The table lists the density of states near the Fermi level and work function of 8 films with (100) faces that contain arsenic. All values were calculated with LDA in VASP. All structures were first relaxed with PBEsol.

```json
[
  {"crystal": "YCuAs2(100)", "crystal structure": "P4/nmm", "film": "7.7 Å", "DOS within 0.2 eV of the Fermi level (states/eV per atom)": 0.37, "work function (eV)": 4.24},
  {"crystal": "SrNiCuAs2(100)", "crystal structure": "I-4m2", "film": "8.3 Å", "DOS within 0.2 eV of the Fermi level (states/eV per atom)": 0.44, "work function (eV)": 3.99},
  {"crystal": "TaNbAsP(100)", "crystal structure": "Imm2", "film": "10.1 Å", "DOS within 0.2 eV of the Fermi level (states/eV per atom)": 0.51, "work function (eV)": 4.93},
  {"crystal": "KMnCoAs2(100)", "crystal structure": "I-4m2", "film": "7.6 Å", "DOS within 0.2 eV of the Fermi level (states/eV per atom)": 0.47, "work function (eV)": 3.98},
  {"crystal": "NbSiAs(100)", "crystal structure": "P4/nmm", "film": "8.7 Å", "DOS within 0.2 eV of the Fermi level (states/eV per atom)": 0.50, "work function (eV)": 4.79},
  {"crystal": "LaMnAs(100)", "crystal structure": "P4/nmm", "film": "10.0 Å", "DOS within 0.2 eV of the Fermi level (states/eV per atom)": 0.99, "work function (eV)": 2.92},
  {"crystal": "BaCu2As2(100)", "crystal structure": "I4/mmm", "film": "10.5 Å", "DOS within 0.2 eV of the Fermi level (states/eV per atom)": 0.52, "work function (eV)": 4.12},
  {"crystal": "SrRu2As2(100)", "crystal structure": "I4/mmm", "film": "6.3 Å", "DOS within 0.2 eV of the Fermi level (states/eV per atom)": 0.64, "work function (eV)": 4.24}
]
```

The density of states near the Fermi level and the work function show no clear relation in this table. The mean density of states near the Fermi level is 0.44 states/eV per atom over the 3 crystals that contain copper and 0.62 states/eV per atom over the remaining ones. Of all entries, LaMnAs(100) has the highest density of states near the Fermi level (0.99 states/eV per atom). YCuAs2(100) has the lowest (0.37 states/eV per atom).